We calculated ionisation energy, minimum direct gap, electron affinity and mean nearest-neighbour distance for 13 films with (001) faces with PBEsol. The unnamed code was used for all runs. The results are listed below.

```json
[
  {"crystal": "Sr2NF(001)", "crystal structure": "Fd-3m", "film": "13.2 Å", "ionisation energy (eV)": 2.6, "minimum direct gap (eV)": 1.038, "electron affinity (eV)": 1.5, "mean nearest-neighbour distance (Å)": 2.5360},
  {"crystal": "NaSb(001)", "crystal structure": "P2_1/c", "film": "16.4 Å", "ionisation energy (eV)": 3.4, "minimum direct gap (eV)": 0.815, "electron affinity (eV)": 2.7, "mean nearest-neighbour distance (Å)": 3.0277},
  {"crystal": "ZnSb(001)", "crystal structure": "Pbca", "film": "4.0 Å", "ionisation energy (eV)": 4.5, "minimum direct gap (eV)": 1.128, "electron affinity (eV)": 3.7, "mean nearest-neighbour distance (Å)": 2.5238},
  {"crystal": "Mg5Zn2O7(001)", "crystal structure": "C2/m", "film": "13.2 Å", "ionisation energy (eV)": 4.5, "minimum direct gap (eV)": 2.688, "electron affinity (eV)": 2.5, "mean nearest-neighbour distance (Å)": 2.0453},
  {"crystal": "Li3Cu2Br5(001)", "crystal structure": "–", "film": "14 Å, Cu at the surface", "ionisation energy (eV)": 4.9, "minimum direct gap (eV)": 1.689, "electron affinity (eV)": 4.1, "mean nearest-neighbour distance (Å)": 2.5722},
  {"crystal": "RuS2(001)", "crystal structure": "Pa-3", "film": "8.4 Å", "ionisation energy (eV)": 5.0, "minimum direct gap (eV)": 0.824, "electron affinity (eV)": 4.2, "mean nearest-neighbour distance (Å)": 2.2083},
  {"crystal": "LaScO3(001)", "crystal structure": "Pnma", "film": "5.6 Å", "ionisation energy (eV)": 5.6, "minimum direct gap (eV)": 3.506, "electron affinity (eV)": 2.1, "mean nearest-neighbour distance (Å)": 2.0841},
  {"crystal": "CdO(001)", "crystal structure": "P4_2/mnm", "film": "7.2 Å", "ionisation energy (eV)": 5.9, "minimum direct gap (eV)": 0.627, "electron affinity (eV)": 5.3, "mean nearest-neighbour distance (Å)": 2.1026},
  {"crystal": "LiAlO2(001)", "crystal structure": "P4_12_12", "film": "14.1 Å", "ionisation energy (eV)": 6.4, "minimum direct gap (eV)": 3.901, "electron affinity (eV)": 2.5, "mean nearest-neighbour distance (Å)": 1.7759},
  {"crystal": "SiGeN2O(001)", "crystal structure": "P2_1", "film": "19.2 Å", "ionisation energy (eV)": 6.5, "minimum direct gap (eV)": 3.038, "electron affinity (eV)": 3.7, "mean nearest-neighbour distance (Å)": 1.6991},
  {"crystal": "TiO2(001)", "crystal structure": "–", "film": "9 Å, O at the surface", "ionisation energy (eV)": 6.6, "minimum direct gap (eV)": 2.843, "electron affinity (eV)": 4.0, "mean nearest-neighbour distance (Å)": 1.8370},
  {"crystal": "NbGaO4(001)", "crystal structure": "P2/c", "film": "4.9 Å", "ionisation energy (eV)": 7.0, "minimum direct gap (eV)": 2.615, "electron affinity (eV)": 4.4, "mean nearest-neighbour distance (Å)": 1.8554},
  {"crystal": "ZnSnO3(001)", "crystal structure": "–", "film": "12 Å, O at the surface", "ionisation energy (eV)": 7.8, "minimum direct gap (eV)": 1.685, "electron affinity (eV)": 6.1, "mean nearest-neighbour distance (Å)": 1.9450}
]
```

NaSb(001) has the largest mean nearest-neighbour distance in the table, at 3.0277 Å. SiGeN2O(001) has the smallest, at 1.6991 Å. Where the ionisation energy is higher, the mean nearest-neighbour distance is mostly smaller. Compare ZnSnO3(001) with LiAlO2(001). The ionisation energy is 7.8 eV for ZnSnO3(001) and 6.4 eV for LiAlO2(001). The mean nearest-neighbour distance is 1.9450 Å for ZnSnO3(001) and 1.7759 Å for LiAlO2(001), so ZnSnO3(001) has the larger mean nearest-neighbour distance despite its higher ionisation energy.